The lattice parameter a and elastic constant C12 of crystals with the fluorite structure

The following table gives calculated values for 9 crystals with the fluorite structure: the lattice parameter a and elastic constant C12, obtained with PET-MAD-S 1.6 in UPET.

```
crystal  a (Å)  C12 (GPa)
BaBr2    7.721       15.5
SrCl2    6.988       20.7
PtPb2    6.768       48.9
CaCl2    6.700       18.0
BaF2     6.190       43.9
CoSi2    5.309      137.4
ZrO2     5.083       83.7
HfO2     5.053      112.2
TiO2     4.799       90.9
```

Of the crystals in the table, CoSi2 has the highest elastic constant C12 (137.4 GPa) and BaBr2 has the lowest elastic constant C12 (15.5 GPa). There is a general trend in the table. When the elastic constant C12 is higher, the lattice parameter a is in most cases smaller. Compare CoSi2 with TiO2: the elastic constant C12 is higher for CoSi2 (137.4 GPa) than for TiO2 (90.9 GPa), while the lattice parameter a of CoSi2 (5.309 Å) is larger than that of TiO2 (4.799 Å). This is an exception to the tendency.